Computed Fermi velocity and lattice parameter a for crystals with the Heusler structure

Calculations with PW91 in GPAW have now been completed for 11 crystals with the Heusler structure, and the table presents the resulting Fermi velocity and lattice parameter a. It should be stated that the mean atomic mass follows from the formula alone and is not a calculated quantity.

```
crystal  mean atomic mass (u)  mean Fermi velocity (×10⁵ m/s)  a (Å)
LiZn2Ni                  49.1                           7.968   5.88
MnInCu2                  74.2                           7.604   6.20
AlNi2Ge                  54.2                           7.146   5.83
Mg2MnIn                  54.6                           5.224   6.83
LiAl2Co                  30.0                           5.192   5.87
CuRh2Sn                  97.0                           5.077   6.23
Al2CoRu                  53.5                           4.714   5.88
AlNi2W                   82.1                           3.840   5.91
TiNbRu2                  85.7                           3.226   6.26
Al2FeCo                  42.2                           3.136   5.73
Mn2AlW                   80.2                           2.287   5.90
```

The lattice parameter a ranges from 5.73 Å for Al2FeCo to 6.83 Å for Mg2MnIn. Crystals with a higher mean atomic mass tend to have a larger lattice parameter a as well, although the relation is not strict. This does not hold for AlNi2W and Mg2MnIn. The mean atomic mass is 82.1 u for AlNi2W and 54.6 u for Mg2MnIn, while the lattice parameter a is 5.91 Å and 6.83 Å, so the lattice parameter a of AlNi2W is smaller.